# Computed transverse speed of sound and Young's modulus of crystals of three elements

This table covers 13 crystals of three elements. For each crystal it gives transverse speed of sound and Young's modulus, as calculated with PBEsol in the unnamed plane-wave code.

```
crystal          structure  transverse speed of sound (km/s)  Young's modulus (GPa)
CsPbI3    cubic perovskite                               1.2                   19.5
B6AsN5                P31m                               8.2                  647.1
Rb5KF6                C2/m                               2.0                   38.3
Sc4AlN5               I4/m                               6.1                  388.9
ZrTiC2            I4_1/amd                               5.3                  413.8
NiCu2Sn               Amm2                               2.3                  139.3
InAuSn        half-Heusler                               1.3                   47.3
ThCu2Si2            P4/nmm                               2.9                  179.4
GaIn2N3               Imm2                               3.1                  171.9
Mg2Pd3O8            P6_3mc                               3.0                  140.5
Th2InH4             I4/mcm                               2.6                  164.0
Al2CuO4             spinel                               3.3                  139.2
MgWS4                 P2/c                               2.0                   49.1
```

The transverse speed of sound ranges from 1.2 km/s for CsPbI3 to 8.2 km/s for B6AsN5. The table shows a tendency. As the Young's modulus grows, the transverse speed of sound mostly grows as well. Compare ThCu2Si2 with Al2CuO4. The Young's modulus of ThCu2Si2 is higher: 179.4 GPa against 139.2 GPa. The transverse speed of sound of ThCu2Si2 is lower: 2.9 km/s against 3.3 km/s. The mean transverse speed of sound is 5.8 km/s for crystals that contain nitrogen. There are 3 of them. The remaining crystals average 2.6 km/s.